Below are calculated density of states near the Fermi level, change in volume per atom and distance to the site's neighbours for 11 point defects in crystals that contain silicon. The calculations used LAK and ran in VASP.

<table>
<tr><th>crystal</th><th>crystal structure</th><th>defect</th><th>DOS within 0.4 eV of the Fermi level (states/eV per atom)</th><th>change in volume (%)</th><th>mean distance to neighbours (Å)</th></tr>
<tr><td>LaSi</td><td>Cmcm</td><td>6.25% Zr</td><td>0.64</td><td>−2.03</td><td>3.41</td></tr>
<tr><td>Ti2PtIrSi4</td><td>Pm</td><td>12.5% Hf, +1.5% biaxial strain in the (100) plane</td><td>0.42</td><td>0.78</td><td>2.86</td></tr>
<tr><td>PdPtIr2Si4</td><td>Pm</td><td>25% In</td><td>0.23</td><td>10.56</td><td>2.80</td></tr>
<tr><td>Pt3IrSi3Ge</td><td>Pm</td><td>16.7% Ga</td><td>0.26</td><td>1.55</td><td>2.72</td></tr>
<tr><td>PtSi</td><td>Pnma</td><td>25% Pd, −2% biaxial strain in the (001) plane</td><td>0.26</td><td>0.42</td><td>2.68</td></tr>
<tr><td>W3Si5Ge</td><td>Fmm2</td><td>As-doped, cell of 27 atoms</td><td>0.14</td><td>0.93</td><td>2.67</td></tr>
<tr><td>PdPtSi2</td><td>Pmn2_1</td><td>25% Ga</td><td>0.24</td><td>1.76</td><td>2.66</td></tr>
<tr><td>NiSi</td><td>P2_13</td><td>25% Ge</td><td>0.36</td><td>4.07</td><td>2.47</td></tr>
<tr><td>Si3C</td><td>P-4m2</td><td>16.7% Al</td><td>0.19</td><td>−0.23</td><td>2.38</td></tr>
<tr><td>CoNiSi4</td><td>Pmmn</td><td>Fe-doped, cell of 24 atoms</td><td>0.22</td><td>0.23</td><td>2.31</td></tr>
<tr><td>MgSi2B2</td><td>Pnnm</td><td>12.5% N</td><td>0.21</td><td>−3.65</td><td>1.58</td></tr>
</table>

At the top for distance to the site's neighbours stands LaSi with 6.25% Zr, with 3.41 Å. At the bottom stands MgSi2B2 with 12.5% N, with 1.58 Å. Crystals with a larger distance to the site's neighbours mostly have a higher density of states near the Fermi level as well. The rule is not strict, though. The tendency does not hold for PdPtIr2Si4 with 25% In and NiSi with 25% Ge. With 2.80 Å against 2.47 Å, PdPtIr2Si4 with 25% In has the larger distance to the site's neighbours, but with 0.23 states/eV per atom against 0.36 states/eV per atom, its density of states near the Fermi level is lower.